Here we look at 7 films that contain cobalt. For each one, the work function, maximum atomic spin moment and density of states near the Fermi level were computed with RPBE, using SIESTA, and the results are collected in the table. Before these calculations, the crystal structures had been relaxed with a different method, PBE.

| crystal | crystal structure | film | work function (eV) | max. spin moment of an atom (μB) | DOS within 0.2 eV of the Fermi level (states/eV per atom) |
|---|---|---|---|---|---|
| CoCu(10-10) | P-3m1 | 6.5 Å | 4.424 | 1.814 | 0.792 |
| Co3Ni2RhIr2(100) | – | 10 Å, Rh at the surface | 4.359 | 1.829 | 1.256 |
| VCo2Si(110) | Heusler | 4.0 Å | 4.241 | 0.447 | 0.819 |
| Co3Mo(10-10) | P6_3/mmc | 4.4 Å | 4.106 | 1.588 | 1.187 |
| Co2Pd(11-20) | CdI2 type | 6.6 Å | 4.026 | 2.002 | 1.051 |
| CoAg(11-20) | WC type | 4.1 Å | 3.915 | 1.964 | 0.990 |
| Ti2MnCo(110) | P4/mmm | 8.4 Å | 3.725 | 2.439 | 0.783 |

There is a tendency here, though not a strict law. A larger maximum atomic spin moment generally goes with a smaller work function. The trend breaks for CoCu(10-10) and VCo2Si(110): CoCu(10-10) has a larger maximum atomic spin moment (1.814 μB, against 0.447 μB for VCo2Si(110)), but the work function of CoCu(10-10) is larger, at 4.424 eV against 4.241 eV. For maximum atomic spin moment, the table runs from 0.447 μB for VCo2Si(110) up to 2.439 μB for Ti2MnCo(110).